**Density of states near the Fermi level and work function computed for films with (100) faces**

The table lists density of states near the Fermi level and work function for 10 films with (100) faces, calculated with r2SCAN in the unnamed plane-wave code. The crystal structures were relaxed beforehand with LDA.

```
crystal          crystal structure                   film  DOS within 0.2 eV of the Fermi level (states/eV per atom)  work function (eV)
Mn2SO3(100)                      –  9 Å, S at the surface                                                        0.1               6.113
Ti5WC6(100)                   C2/m                 12.8 Å                                                        0.2               3.964
Co3Pd2PtO6(100)               C2/m                 19.0 Å                                                        0.3               5.427
Cu3Pt(100)                    P2/m                  8.4 Å                                                        0.4               4.870
Hf4CN2(100)                 I4/mmm                  6.7 Å                                                        0.4               2.816
HfAl3(100)                  I4/mmm                  5.9 Å                                                        0.5               4.430
NiGe(100)                     Pnma                  7.9 Å                                                        0.5               4.753
TaNbN2(100)                   Imm2                  5.8 Å                                                        0.6               4.315
ZrHfC(100)                  Pmn2_1                  8.3 Å                                                        0.6               3.111
Ir5Ru(100)                    C2/m                  8.8 Å                                                        0.8               5.449
```

No clear relation between density of states near the Fermi level and work function is seen in this table. Of all entries, Mn2SO3(100) has the largest work function, 6.113 eV, and Hf4CN2(100) the smallest, 2.816 eV. For the subset of 3 crystals that contain carbon, the average work function is 3.297 eV. The complementary subset averages 5.051 eV.